**Mean nearest-neighbour distance and in-plane Young's modulus of single layers that contain nitrogen**

This table gathers calculated mean nearest-neighbour distance and in-plane Young's modulus for 8 single layers that contain nitrogen. The calculations were done in UPET with PET-MAD-S 1.6.

```
crystal,mean nearest-neighbour distance (Å),in-plane Young's modulus (N/m)
Zr4BrN4Cl3,2.314,134.0
Hf4BrN4Cl3,2.294,138.8
Sn4BrN4Cl3,2.281,132.1
Ti4BrN4Cl3,2.162,141.9
Si4BrN4Cl3,1.991,245.1
B4P3N,1.642,171.0
B2PN,1.556,187.8
B4PN3,1.515,233.8
```

As a rule of thumb for this table, the mean nearest-neighbour distance is smaller in crystals whose in-plane Young's modulus is higher. Not every pair fits. Si4BrN4Cl3 has an in-plane Young's modulus of 245.1 N/m and B2PN one of 187.8 N/m, so the in-plane Young's modulus of Si4BrN4Cl3 is higher, but the mean nearest-neighbour distance of Si4BrN4Cl3 is larger: 1.991 Å, compared with 1.556 Å for B2PN. Zr4BrN4Cl3 has the largest mean nearest-neighbour distance here, 2.314 Å, while B4PN3 has the smallest mean nearest-neighbour distance, 1.515 Å.